In the following table, 8 crystals of space group Fm-3m are compared by their Poisson's ratio, elastic constant C44 and minimum optical phonon frequency, each value calculated with LDA in SIESTA.

```
crystal    Poisson's ratio  C44 (GPa)  min. optical phonon at Γ (cm⁻¹)
TiSnCl6               0.38       1.30                              -55
TiSnF6                0.39       1.33                              -46
TiSnH6                0.34       1.35                             -359
TiSnBr6               0.37       1.41                              -65
Cs2CdPbI6             0.33       5.80                              -30
Ba2LiBrO6             0.26      84.47                              139
Sr2VAlO6              0.23     148.80                              117
AlCu3                 0.37     156.86                              189
```

Where the elastic constant C44 is higher, the minimum optical phonon frequency is mostly higher too. An exception to the tendency is found in TiSnH6 and TiSnCl6, where the elastic constant C44 is higher for TiSnH6 (1.35 GPa versus 1.30 GPa) while the minimum optical phonon frequency of TiSnH6 is lower (-359 cm⁻¹ versus -55 cm⁻¹). Averaged over the 4 crystals that contain titanium, the minimum optical phonon frequency is -131 cm⁻¹. For the remaining crystals the mean is 104 cm⁻¹. By convention, imaginary phonon frequencies are listed in the table as negative values. Any such value shows that the structure is unstable in this form.